**Calculated elastic constant C33, effective hole mass and elastic constant C13 for crystals that contain selenium**

With PBE+D3(BJ) in the unnamed plane-wave code, we calculate the elastic constant C33, effective hole mass and elastic constant C13 of 10 crystals that contain selenium and list them below.

| crystal | C33 (GPa) | hole mass (mₑ) | C13 (GPa) |
|---|---|---|---|
| Ga2TeSe (P3m1) | 34 | 0.189 | 12 |
| Hf2Se3S (P-3m1) | 44 | 0.292 | 8 |
| Hf2SeS3 (P3m1) | 44 | 0.295 | 8 |
| Hf3SeS5 (P3m1) | 43 | 0.301 | 8 |
| ZrSnSe2S2 (P3m1) | 38 | 0.324 | 11 |
| BiSbSeS2 (R3m) | 43 | 0.348 | 23 |
| WTeSe (P-6m2) | 70 | 0.585 | 14 |
| SnSeS (P-3m1) | 30 | 0.742 | 15 |
| W2Mo2TeSe6S (P3m1) | 67 | 1.154 | 13 |
| W2TeSe3 (P-3m1) | 69 | 1.352 | 14 |

Where the elastic constant C13 is higher, the effective hole mass tends to be larger too. The tendency fails for Ga2TeSe against Hf3SeS5: the elastic constant C13 of Ga2TeSe is higher (12 GPa versus 8 GPa), and still its effective hole mass is smaller (0.189 mₑ versus 0.301 mₑ). W2TeSe3 has the largest effective hole mass in the table, 1.352 mₑ, and Ga2TeSe has the smallest effective hole mass, 0.189 mₑ. On average, the effective hole mass is 1.030 mₑ for the 3 crystals that contain tungsten and 0.356 mₑ for the others.

Whether all of these crystals can be made remains open, since calculations of this kind do not settle it. Some exist only on paper.